The table below lists the work function and density of states near the Fermi level of 16 films with (110) faces, calculated with r2SCAN in the unnamed code. I should mention that the geometries were relaxed with PBE before these calculations were done.

\begin{tabular}{lrrrr}
\hline
crystal & crystal structure & film & work function (eV) & DOS within 0.2 eV of the Fermi level (states/eV per atom) \\
\hline
IrWO5(110) & Amm2 & 6.8 Å & 6.7 & 0.34 \\
CoPt(110) & P4/mmm & 5.7 Å & 5.0 & 0.95 \\
FeHgPt2(110) & P4/mmm & 4.1 Å & 4.9 & 0.43 \\
Ni2PdPt(110) & Pmmm & 6.5 Å & 4.8 & 0.74 \\
NiRu3(110) & Cmc2\_1 & 13.5 Å & 4.8 & 1.25 \\
In2Sb(110) & – & 15 Å, Sb at the surface & 4.7 & 0.54 \\
AlCu3(110) & Fm-3m & 6.2 Å & 4.7 & 0.31 \\
VSiGe(110) & F222 & 6.1 Å & 4.6 & 0.52 \\
Ti2SiGe(110) & P2/m & 9.1 Å & 4.6 & 0.68 \\
FeCo3B2(110) & Fmm2 & 5.5 Å & 4.5 & 0.59 \\
IrSn4(110) & Ccce & 5.6 Å & 4.4 & 0.50 \\
Ti3CoPd2Ge3(110) & Amm2 & 3.5 Å & 4.2 & 0.83 \\
Ta3Mo3N4(110) & P4mm & 8.6 Å & 3.5 & 0.54 \\
HfTiSi2(110) & P2\_1/m & 6.0 Å & 3.3 & 0.68 \\
LaMg(110) & CsCl type & 14.0 Å & 3.3 & 1.01 \\
TiNb4N5(110) & I4/mmm & 8.8 Å & 2.9 & 0.44 \\
\hline
\end{tabular}

I don't see a clear connection between the work function and the density of states near the Fermi level in these results. Of all the crystals here, NiRu3(110) has the highest density of states near the Fermi level (1.25 states/eV per atom), while AlCu3(110) has the lowest (0.31 states/eV per atom).